# Comparing crystals that contain strontium by band gaps

For 8 crystals that contain strontium, we calculated the band gaps with PBE+SOC, using GPAW 26.7.0, and gathered the results in the table. The atomic positions and cell shapes come from an earlier relaxation with PBE. Mean atomic masses need no calculations of this kind, since the formula fixes them.

<table>
<tr><th>crystal</th><th>mean atomic mass (u)</th><th>band gap (eV)</th></tr>
<tr><td>SrScCu10 (P6/mmm)</td><td>64.00</td><td>0.00</td></tr>
<tr><td>Cs2Ba3Sr3 (R3m)</td><td>117.58</td><td>0.00</td></tr>
<tr><td>Rb2Ba3Sr3 (R3m)</td><td>105.72</td><td>0.00</td></tr>
<tr><td>SrZnPdGe2 (I-4m2)</td><td>80.94</td><td>0.00</td></tr>
<tr><td>SrTiO3 (cubic perovskite)</td><td>36.70</td><td>1.83</td></tr>
<tr><td>Sr2ZrTiO6 (Fm-3m)</td><td>41.03</td><td>2.41</td></tr>
<tr><td>SrZrO3 (cubic perovskite)</td><td>45.37</td><td>3.29</td></tr>
<tr><td>BaSrF4 (P4/mmm)</td><td>50.16</td><td>6.46</td></tr>
</table>

Here band gap and mean atomic mass pull in opposite directions. Where the band gap is larger, the mean atomic mass is usually lower. BaSrF4 and SrTiO3 go against this trend. BaSrF4 has the larger band gap (6.46 eV against 1.83 eV), yet its mean atomic mass is higher, at 50.16 u against 36.70 u.